Table of density and Fermi velocity, calculated with PBEsol in Quantum ESPRESSO 7.5, covering 9 crystals that contain titanium.

```
crystal	structure	density (g/cm³)	mean Fermi velocity (×10⁵ m/s)
ZrTiCN	P4/mmm	6.175	6.230
TiTaNb2	Pmmm	10.010	4.101
TiNbAl2	Pmmm	5.043	3.884
TiAlCoCu	Pmm2	6.425	3.166
HfTiCuRu	P4mm	10.657	2.998
TiAlCoPt	Pmmm	10.138	2.695
TiTaN2	Imm2	10.588	2.565
TiCrSiC	R3m	5.019	2.353
TiMoC	P3m1	7.008	2.082
```

Sorting by density does not put the Fermi velocity in any recognisable order. For the 3 entries that contain carbon, the mean density comes to 6.067 g/cm³, against 8.810 g/cm³ for the others. HfTiCuRu has the highest density, at 10.657 g/cm³. TiCrSiC has the lowest, at 5.019 g/cm³.